Table of maximum atomic spin moment and formation energy for crystals of four elements

Maximum atomic spin moment and formation energy of 17 crystals of four elements, from PBE+U calculations in VASP.

| crystal | max. spin moment of an atom (μB) | formation energy (eV/atom) |
|---|---|---|
| CrGaHg4O7 (P6_3/mmc) | 3.1 | -1.083 |
| ScCo2BiO6 (R3) | 3.0 | -1.949 |
| MgFeB3O7 (Cmme) | 4.3 | -2.544 |
| CsVTeO6 (Imma) | 0.0 | -1.981 |
| GaNiAgF6 (P-31c) | 1.9 | -2.298 |
| Rb2NaFeF6 (Fm-3m) | 4.4 | -2.969 |
| CsK2CoF5 (P4/mbm) | 2.7 | -2.724 |
| Rb4FeCuF8 (I4/mcm) | 3.8 | -2.693 |
| LiV2PbF9 (C2/c) | 1.9 | -3.096 |
| EuAlBrO2 (C2/m) | 6.7 | -3.071 |
| Li2CoBiO4 (Cm) | 2.8 | -1.655 |
| V2MnCoO6 (R3) | 4.5 | -2.119 |
| Mn4CoHgO8 (F-43m) | 4.1 | -1.650 |
| Mn2CrInO5 (P6_3/mmc) | 4.6 | -1.990 |
| Na2MnOF4 (Cmc2_1) | 3.0 | -2.587 |
| Mn3Cu2TeO8 (R-3m) | 4.4 | -1.560 |
| MgCoAg2F7 (Ima2) | 3.2 | -2.321 |

Formation energy is highest for CrGaHg4O7 (-1.083 eV/atom) and lowest for LiV2PbF9 (-3.096 eV/atom). Here, knowing maximum atomic spin moment says little about formation energy. Mean formation energy: -2.670 eV/atom for the 7 crystals that contain fluorine, -1.960 eV/atom for the rest.